The table below gives the outward shift of the neighbours, maximum shift of a host atom and gap between filled and empty levels of 6 titanium vacancies. I calculated all values with GFN1-xTB in tblite.

| crystal | crystal structure | defect | mean outward shift of neighbours (Å) | max. shift of a host atom (Å) | gap between filled and empty levels (eV) |
|---|---|---|---|---|---|
| TiSi5C6 | P3m1 | Ti vacancy, cell of 47 atoms | 0.62 | 1.23 | 0.308 |
| TiS2 | Fd-3m | Ti vacancy, cell of 23 atoms | 0.31 | 0.77 | 0.250 |
| TiSeS | – | Ti vacancy, sheet, cell of 35 atoms | 0.29 | 0.87 | 0.015 |
| Ti3O | P-31c | Ti vacancy, cell of 47 atoms | 0.12 | 0.14 | 0.000 |
| TiSi3C4 | Pmm2 | Ti vacancy, cell of 31 atoms | -0.20 | 0.77 | 0.000 |
| TiSe2 | – | Ti vacancy, sheet, cell of 35 atoms | -0.29 | 0.51 | 0.000 |

As a tendency, the gap between filled and empty levels and the outward shift of the neighbours rise together: the crystals whose gap between filled and empty levels is larger are mostly those whose outward shift of the neighbours is larger.